Calculated shear modulus, volume per atom, formation energy and bulk modulus of crystals that contain indium

This table gives calculated values of the shear modulus, volume per atom, formation energy and bulk modulus for 10 crystals that contain indium. The calculations were carried out with PBEsol in VASP.

\begin{tabular}{lrrrrr}
\hline
crystal & structure & shear modulus (GPa) & volume per atom (Å³) & formation energy (eV/atom) & bulk modulus (GPa) \\
\hline
Sc3InN4 & Pm-3m & 139.8 & 11.57 & -1.48 & 203.7 \\
NbIn3N4 & Pm-3m & 74.5 & 12.25 & 0.04 & 194.6 \\
InCu4Pd & F-43m & 46.6 & 13.34 & -0.10 & 150.7 \\
GaInPt & half-Heusler & 23.4 & 19.57 & -0.48 & 115.2 \\
InCuSn2 & P4/mmm & 6.6 & 22.19 & 0.19 & 62.5 \\
In2BSbAs2 & Imm2 & 36.0 & 24.27 & 0.05 & 64.0 \\
GaIn5SbP5 & P3m1 & 29.7 & 25.90 & -0.15 & 62.0 \\
In2BiP & P-4m2 & 17.8 & 31.14 & 0.01 & 47.4 \\
In4Sb3P & Pmm2 & 22.7 & 32.10 & -0.08 & 47.1 \\
LiInTe2 & I-42d & 10.3 & 32.43 & -0.58 & 26.1 \\
\hline
\end{tabular}

In this table, the formation energy and the shear modulus show no clear relation to each other.